Crystals that contain silicon, calculated effective electron masses

The table lists effective electron masses for 11 crystals that contain silicon, calculated with r2SCAN in VASP 6.6.1. The underlying structures come from a prior relaxation with PBE. The mean atomic mass is not a calculated result but follows from the formula.

| crystal | structure | mean atomic mass (u) | electron mass (mₑ) |
|---|---|---|---|
| ScInSiGeO7 | P1 | 33.86 | 0.44 |
| CdSi2GeO7 | C2 | 32.11 | 0.37 |
| Y2SiGeO7 | Cm | 35.50 | 0.48 |
| Si2GeO6 | C2 | 24.98 | 0.53 |
| Zr2TiSi3O12 | P2 | 28.14 | 2.40 |
| Mg4SiGeO8 | C2/m | 23.28 | 0.36 |
| CdNiSi2O6 | C2/c | 32.33 | 0.42 |
| Hf5SiN8 | R-3m | 73.76 | 0.37 |
| SnSiO4 | P2_1 | 35.13 | 0.60 |
| MgSiO3 | R32 | 20.08 | 0.38 |
| Zr2SiPbO8 | I-4 | 45.48 | 0.93 |

Of the crystals listed, Zr2TiSi3O12 has the largest effective electron mass (2.40 mₑ) and Mg4SiGeO8 the smallest effective electron mass (0.36 mₑ). The mean atomic mass varies without clear regard to the effective electron mass.